Distance to the site's neighbours, change in volume per atom and maximum atomic spin moment in a set of gadolinium-doped crystals

Calculations with r2SCAN, performed in the unnamed code, provide the distance to the site's neighbours, change in volume per atom and maximum atomic spin moment of the 8 gadolinium-doped crystals tabulated below.

| crystal | crystal structure | defect | mean distance to neighbours (Å) | change in volume (%) | max. spin moment of an atom (μB) |
|---|---|---|---|---|---|
| LaCO | C2/m | Gd-doped, cell of 24 atoms | 2.338 | -1.9 | 6.928 |
| BaLaAlS4 | P2_1/m | Gd-doped, cell of 28 atoms | 2.847 | -0.8 | 7.011 |
| LaZn | CsCl type | Gd-doped, cell of 32 atoms | 3.175 | -0.7 | 7.371 |
| Y2O3 | C2/m | Gd-doped, cell of 45 atoms | 2.386 | 0.3 | 6.909 |
| W | bcc | Gd-doped, cell of 32 atoms | 2.820 | 1.3 | 7.066 |
| Nb | bcc | Gd-doped, cell of 32 atoms | 2.966 | 1.4 | 7.299 |
| Ru | hcp | Gd-doped, cell of 36 atoms | 2.784 | 2.2 | 7.023 |
| Rh | fcc | Gd-doped, cell of 27 atoms | 2.747 | 2.7 | 6.999 |

The maximum atomic spin moment and the distance to the site's neighbours show a broad tendency to go together. Crystals with a larger maximum atomic spin moment mostly also have a larger distance to the site's neighbours. A counterexample is provided by Gd-doped LaCO and Gd-doped Y2O3. The former has the larger maximum atomic spin moment, 6.928 μB as opposed to 6.909 μB, but the smaller distance to the site's neighbours, 2.338 Å as opposed to 2.386 Å.